# Calculated band gaps of crystals of space group Cm

We calculated the band gaps of 8 crystals of space group Cm with HSE06@PBE. The calculations were run in GPAW 26.7.0. The results are in the table. The structures used here come from an earlier relaxation with r2SCAN. The mean atomic mass is fixed by the formula. The calculations do not change it.

<table>
<tr><th>crystal</th><th>mean atomic mass (u)</th><th>band gap (eV)</th></tr>
<tr><td>Si3Ge5</td><td>55.93</td><td>0.77</td></tr>
<tr><td>CdPb3Te2Se2</td><td>143.39</td><td>0.98</td></tr>
<tr><td>Tl3AsSeS2</td><td>118.74</td><td>1.49</td></tr>
<tr><td>Cs4TeSe5</td><td>105.41</td><td>1.56</td></tr>
<tr><td>Al4GaAs5</td><td>55.23</td><td>2.08</td></tr>
<tr><td>Al2Ga2InP5</td><td>46.31</td><td>2.21</td></tr>
<tr><td>Li2AsPS6</td><td>31.21</td><td>2.52</td></tr>
<tr><td>TaNbAl2O8</td><td>37.98</td><td>5.65</td></tr>
</table>

Crystals with a higher mean atomic mass mostly have a smaller band gap. This is a trend, not a strict rule. The trend does not hold for Tl3AsSeS2 and Si3Ge5. Tl3AsSeS2 has a mean atomic mass of 118.74 u and Si3Ge5 one of 55.93 u. Still, the band gap of Tl3AsSeS2 is larger: 1.49 eV against 0.77 eV. 3 crystals in the table contain aluminium. Their mean band gap is 3.31 eV. The other crystals have a mean band gap of 1.46 eV.